Band gap and ionisation energy for a set of films that contain gallium

Calculations with HSE06@PBE in GPAW have given us the band gap and ionisation energy of 13 films that contain gallium, which are set out in the table below. The geometries entering these calculations come from an earlier relaxation with PBE.

| crystal | crystal structure | film | band gap (eV) | ionisation energy (eV) |
|---|---|---|---|---|
| Al2GaSb2As(11-20) | P3m1 | 6.4 Å | 0.7 | 5.28 |
| Ga2InN3(100) | Cmc2_1 | 15.0 Å | 2.1 | 6.83 |
| AlGaO3(001) | C2/m | 11.2 Å | 3.1 | 8.37 |
| Al2GaAs2P(010) | Cm | 10.0 Å | 1.6 | 5.74 |
| Al2GaAsP2(010) | Imm2 | 5.9 Å | 1.0 | 5.68 |
| Ga2AsP(11-20) | P3m1 | 4.0 Å | 2.6 | 6.08 |
| Ga3AsP2(11-20) | P3m1 | 5.9 Å | 1.1 | 5.70 |
| Ga5Sb3P2(110) | – | 11 Å, P at the surface | 0.6 | 5.03 |
| AlGaInAs3(010) | Cm | 8.3 Å | 1.8 | 5.45 |
| GaPO4(100) | I-4 | 7.5 Å | 4.8 | 9.82 |
| LiGaAsI(11-20) | R3m | 10.4 Å | 1.7 | 5.48 |
| GaAlN2(11-20) | R3m | 7.9 Å | 3.0 | 6.49 |
| AlGaSbAs(11-20) | R3m | 6.3 Å | 0.7 | 5.23 |

The highest ionisation energy in the table belongs to GaPO4(100) (9.82 eV), and the lowest to Ga5Sb3P2(110) (5.03 eV). There is a general tendency for the ionisation energy to be higher where the band gap is larger, even if not every crystal follows it.

The comparison between AlGaInAs3(010) and Ga3AsP2(11-20) runs the other way. Although the band gap of AlGaInAs3(010) is larger, at 1.8 eV against 1.1 eV, its ionisation energy is lower, at 5.45 eV against 5.70 eV. The 8 crystals that contain arsenic have a mean ionisation energy of 5.58 eV, against 7.31 eV for the remaining ones.